### Results for crystals that contain tin: minimum optical phonon frequency, minimum direct gap and transverse speed of sound

The following 11 crystals that contain tin were calculated with PBEsol in CP2K, and the table gives their minimum optical phonon frequency, minimum direct gap and transverse speed of sound.

| crystal | structure | min. optical phonon at Γ (cm⁻¹) | minimum direct gap (eV) | transverse speed of sound (km/s) |
|---|---|---|---|---|
| SnPb4Te5 | I4/mmm | 18 | 0.44 | 1.9 |
| Ge4SnTe2S3 | R3m | 39 | 0.31 | 2.1 |
| VCoSn | half-Heusler | 221 | 1.11 | 2.6 |
| WSnO5 | Cc | 93 | 1.79 | 2.7 |
| SnSb2O6 | P-31m | 91 | 1.11 | 2.7 |
| Ti3SnS8 | P-4 | 54 | 1.35 | 1.9 |
| TaCoSn | half-Heusler | 181 | 1.49 | 2.8 |
| GeSnC6 | P-42m | 205 | 0.82 | 5.5 |
| SrAlSnH | P3m1 | 106 | 1.26 | 2.7 |
| GeSnTeS | R3m | 71 | 0.22 | 2.2 |
| HfSnSe2S2 | C2 | 34 | 0.87 | 1.3 |

- The transverse speed of sound ranges from 1.3 km/s for HfSnSe2S2 to 5.5 km/s for GeSnC6.
- Crystals with a higher transverse speed of sound tend to have a higher minimum optical phonon frequency as well, though not in every case.
- A counterexample is WSnO5 against VCoSn: its transverse speed of sound is higher (2.7 km/s against 2.6 km/s), but its minimum optical phonon frequency of 93 cm⁻¹ is lower than the 221 cm⁻¹ of VCoSn.
- Averaged over the 4 crystals that contain sulfur, the transverse speed of sound is 1.9 km/s, against 3.0 km/s for the remaining crystals.